## Calculated formation energy, density and volume per atom of crystals of space group P4/mmm

Listed below are 11 crystals of space group P4/mmm. For each, the formation energy, density and volume per atom were calculated with PET-OMAD-S, using UPET.

```
crystal      formation energy (eV/atom)  density (g/cm³)  volume per atom (Å³)
Pb4Se3S                           -0.53            8.203                  27.8
CdSnS2                            -0.49            5.696                  21.5
BaMg4Si3                          -0.30            2.953                  22.4
PtPbTeSe                          -0.07           10.586                  23.9
Ta3Nb                              0.00           14.960                  17.6
Sn4Se3S                           -0.44            6.018                  25.7
NbAl6W                            -0.28            5.984                  15.2
CsPbIBr2                          -1.30            4.825                  43.1
Ga5Sb4As                           0.12            6.939                  21.8
Cs4SnPbCl12                       -1.49            3.799                  31.2
InAg6Pb                            0.02           10.857                  18.5
```

The formation energy ranges from -1.49 eV/atom for Cs4SnPbCl12 to 0.12 eV/atom for Ga5Sb4As. A higher formation energy tends to go with a smaller volume per atom. The rule does not hold for every pair. Ga5Sb4As and NbAl6W go against this tendency. Ga5Sb4As has the higher formation energy of the two (0.12 eV/atom against -0.28 eV/atom). Yet its volume per atom is larger (21.8 Å³ against 15.2 Å³). The 3 crystals that contain tin have a mean formation energy of -0.81 eV/atom. The other crystals have a mean of -0.29 eV/atom.